The table below lists the maximum gap near the Fermi level, change in volume per atom and distance to the site's neighbours of 11 point defects in crystals that contain aluminium, all calculated with PBE in the unnamed code.

| crystal | crystal structure | defect | max. gap near the Fermi level (eV) | change in volume (%) | mean distance to neighbours (Å) |
|---|---|---|---|---|---|
| Al3In2As5 | C2 | Pb-doped, cell of 30 atoms | 0.3 | 3.2 | 2.80 |
| Al5Sb2As2P | Cm | Te-doped, cell of 30 atoms | 1.1 | 0.0 | 2.75 |
| AlGa2P3 | Imm2 | Te-doped, cell of 30 atoms | 1.6 | 2.4 | 2.70 |
| Al2In2AsP3 | Pmm2 | Cd-doped, cell of 32 atoms | 1.1 | 1.4 | 2.58 |
| ScAlGa2In2N6 | Cm | Se-doped, cell of 36 atoms | 1.0 | 4.1 | 2.56 |
| Al2GaInAsP3 | Cm | Mg-doped, cell of 48 atoms | 1.2 | 0.6 | 2.52 |
| ScAl3C3 | P6_3/mmc | Sn-doped, cell of 56 atoms | 0.4 | 1.1 | 2.18 |
| LaYAl2O6 | R32 | Sn-doped, cell of 40 atoms | 3.0 | 4.5 | 2.16 |
| AlN | zinc blende | Cd-doped, cell of 54 atoms | 2.8 | 1.7 | 2.16 |
| AlGaO3 | R-3 | 12.5% Zn | 3.3 | 1.4 | 2.07 |
| Al2O3 | C2/m | 12.5% Ge | 2.2 | 3.6 | 1.91 |

No crystal here exceeds AlGaO3 with 12.5% Zn in maximum gap near the Fermi level, which reaches 3.3 eV, and none falls below Pb-doped Al3In2As5, at 0.3 eV. The maximum gap near the Fermi level and the distance to the site's neighbours are broadly linked in an inverse way, in that crystals with a larger maximum gap near the Fermi level mostly show a smaller distance to the site's neighbours. One exception is Te-doped AlGa2P3. Its maximum gap near the Fermi level of 1.6 eV is larger than the 0.4 eV of Sn-doped ScAl3C3, but its distance to the site's neighbours, at 2.70 Å, is larger than that of Sn-doped ScAl3C3, at 2.18 Å. On average, the maximum gap near the Fermi level is 2.8 eV for the 3 crystals that contain oxygen and 1.2 eV for the remaining ones.